### Calculated values: mean nearest-neighbour distance, density and formation energy of crystals of space group R3m

The table lists the calculated mean nearest-neighbour distance, density and formation energy of 14 crystals of space group R3m, obtained with PBE in VASP 6.6.1. The column of mean atomic mass comes from the formula, not from the calculations.

| crystal | mean nearest-neighbour distance (Å) | mean atomic mass (u) | density (g/cm³) | formation energy (eV/atom) |
|---|---|---|---|---|
| InGaZnO4 | 2.01 | 44.8 | 6.1 | -1.6378 |
| TaSiGeC | 2.07 | 73.4 | 7.2 | 0.3001 |
| Y2ZnO4 | 2.12 | 43.9 | 4.9 | -2.8493 |
| Mg3ZnO4 | 2.13 | 25.3 | 4.3 | -2.3093 |
| MgHg4O5 | 2.16 | 90.7 | 8.8 | -0.6305 |
| LiFe3Co3Si2Ge2 | 2.38 | 50.2 | 6.9 | -0.2860 |
| TaNb3P3C | 2.42 | 70.6 | 7.8 | -0.6035 |
| Al7As5P2 | 2.44 | 44.7 | 3.3 | -0.5216 |
| ZrSi4Ge5 | 2.45 | 56.7 | 4.0 | 0.1296 |
| MgAl3InCdS8 | 2.47 | 42.1 | 3.4 | -0.9629 |
| Ga7Sb4As3 | 2.56 | 85.7 | 5.2 | -0.2086 |
| TiMoGe | 2.59 | 72.1 | 6.7 | 0.0549 |
| Li4CuAgAs2 | 2.62 | 43.6 | 4.9 | -0.4789 |
| Zn2BeHg2Te5 | 2.67 | 117.9 | 6.3 | -0.2643 |

A higher density mostly goes with a higher mean atomic mass. Compared with Ga7Sb4As3, LiFe3Co3Si2Ge2 has the higher density (6.9 g/cm³ against 5.2 g/cm³), yet its mean atomic mass is lower, at 50.2 u against 85.7 u. The lower density of Ga7Sb4As3 relative to LiFe3Co3Si2Ge2, despite heavier atoms, follows from its larger volume per atom: 27.37 Å³ for Ga7Sb4As3 and 12.10 Å³ for LiFe3Co3Si2Ge2. Likewise, TaNb3P3C has a higher density than Zn2BeHg2Te5 (7.8 g/cm³ vs. 6.3 g/cm³) but a lower mean atomic mass (70.6 u vs. 117.9 u). Although the atoms of Zn2BeHg2Te5 are heavier than those of TaNb3P3C, they occupy more room (30.96 Å³ against 15.04 Å³ per atom), which makes Zn2BeHg2Te5 the less dense of the two. Of all entries, MgHg4O5 has the highest density and Al7As5P2 the lowest density, with 8.8 g/cm³ and 3.3 g/cm³.